**Computed mean nearest-neighbour distance, electron affinity, surface energy and minimum direct gap of films that contain oxygen**

Here 10 films that contain oxygen are listed with mean nearest-neighbour distance, electron affinity, surface energy and minimum direct gap. These values were calculated in VASP 6.6.1 with PBEsol.

```
crystal	crystal structure	film	mean nearest-neighbour distance (Å)	electron affinity (eV)	surface energy (J/m²)	minimum direct gap (eV)
YOF(0001)	R-3m	12.5 Å	2.288	1.8	1.091	4.697
MgO(10-10)	wurtzite	14.3 Å	1.942	2.6	1.407	3.022
SiO2(100)	I4_1/amd	5.3 Å	1.689	2.9	1.394	4.169
HfTiO4(100)	C2/m	15.1 Å	1.942	3.8	1.069	2.480
LuNbO4(001)	P2/c	10.4 Å	1.935	3.9	1.044	3.357
CO2(0001)	P3_221	6.1 Å	1.319	4.2	-0.716	5.239
GeTe2O6(010)	P2_1/c	13.7 Å	1.892	4.3	0.796	2.511
TiO2(10-11)	P6_222	3.9 Å	1.867	4.8	0.542	2.672
NbGaO4(010)	Cmmm	13.4 Å	1.942	5.3	0.280	1.889
SnO2(110)	rutile	6.7 Å	2.015	6.6	1.040	1.195
```

The minimum direct gap and the electron affinity tend to move in opposite directions in this table. Compare CO2(0001) with MgO(10-10). The minimum direct gap of CO2(0001) is larger: 5.239 eV against 3.022 eV. The electron affinity of CO2(0001) is larger: 4.2 eV against 2.6 eV. The minimum direct gap ranges from 1.195 eV for SnO2(110) to 5.239 eV for CO2(0001).